Mean nearest-neighbour distance, band gap and formation energy of crystals of four elements

For 10 crystals of four elements, the mean nearest-neighbour distance, band gap and formation energy were calculated with r2SCAN using the unnamed plane-wave code. The results are given in the table.

```
crystal             mean nearest-neighbour distance (Å)  band gap (eV)  formation energy (eV/atom)
NiCuAgSn (P2_1/m)                                2.5854            0.0                       0.048
In6Bi2Sb3P (Cm)                                  2.7609            0.0                      −0.174
CuAuPd4Sn2 (Pmmm)                                2.7796            0.0                      −0.332
LiYbRhSb (F-43m)                                 2.8623            0.0                      −0.763
BaTi2PbS6 (P4/mmm)                               2.5832            0.0                      −1.442
Ca2Ti2S5O (Fmm2)                                 2.3251            0.2                      −1.985
Ba2ZrTiS6 (Fm-3m)                                2.6324            0.3                      −2.027
Sr2TiSnO6 (I4/m)                                 2.0989            3.6                      −2.964
SrCa5V4O14 (Amm2)                                2.0273            0.0                      −3.017
Sr3Ca3V4O14 (Cmmm)                               2.0481            0.0                      −3.019
```

- With 0.048 eV/atom, the formation energy of NiCuAgSn is the highest in the set. With −3.019 eV/atom, that of Sr3Ca3V4O14 is the lowest.
- For most pairs of crystals in the table, the one with the higher formation energy also has the larger mean nearest-neighbour distance.
- One deviation concerns NiCuAgSn and LiYbRhSb: with 0.048 eV/atom against −0.763 eV/atom, NiCuAgSn has the higher formation energy, yet its mean nearest-neighbour distance, 2.5854 Å, is smaller than the 2.8623 Å of LiYbRhSb.
- The same deviation occurs for BaTi2PbS6 relative to Ba2ZrTiS6. The higher formation energy belongs to BaTi2PbS6 (−1.442 eV/atom vs. −2.027 eV/atom), but its mean nearest-neighbour distance is smaller (2.5832 Å vs. 2.6324 Å).
- The 3 crystals that contain strontium have a mean formation energy of −3.000 eV/atom, compared with −0.954 eV/atom for the others.